Computed lattice parameter a, band gap and elastic constant C13 of crystals of space group P3m1 that contain sulfur

The following lattice parameter a, band gap and elastic constant C13 values were obtained from unnamed-code calculations with PBE. The set comprised 20 crystals of space group P3m1 that contain sulfur.

| crystal | a (Å) | band gap (eV) | C13 (GPa) |
|---|---|---|---|
| MgZn2S3 | 3.91 | 2.23 | 38 |
| MgCdS2 | 4.12 | 1.92 | 38 |
| MgZnSeS | 4.03 | 1.66 | 35 |
| Mg6TeSe4S | 4.28 | 1.53 | 31 |
| Mg2Zn4Se5S | 4.07 | 1.48 | 32 |
| CaTiSO2 | 3.59 | 1.35 | 78 |
| Mg3TeS2 | 4.20 | 1.31 | 29 |
| Mg3HgSeS3 | 4.14 | 1.22 | 34 |
| Be3HgSeS3 | 3.65 | 1.22 | 38 |
| Mg3Cd3Se5S | 4.29 | 1.13 | 32 |
| Be2CdHgS4 | 3.77 | 1.13 | 42 |
| Be3Cd3Se5S | 3.95 | 0.96 | 36 |
| Zn3HgSeS3 | 3.98 | 0.74 | 37 |
| ZnBe2Cd3Se5S | 4.02 | 0.70 | 35 |
| Zn2CdHgS4 | 4.01 | 0.68 | 39 |
| Zn3Cd3Se5S | 4.17 | 0.65 | 33 |
| Zn2Cd2SeS3 | 4.05 | 0.65 | 37 |
| Zn6TeSe4S | 4.07 | 0.34 | 31 |
| Zn3TeS2 | 4.03 | 0.24 | 32 |
| ZnCuS2 | 3.76 | 0.00 | 48 |

A larger lattice parameter a mostly went together with a lower elastic constant C13. The trend did not hold for MgCdS2 compared with ZnBe2Cd3Se5S. Although MgCdS2 had the larger lattice parameter a (4.12 Å versus 4.02 Å), its elastic constant C13 (38 GPa) was higher than that of ZnBe2Cd3Se5S (35 GPa). CaTiSO2 came out with the highest elastic constant C13, 78 GPa. At the other end, Mg3TeS2 gave 29 GPa.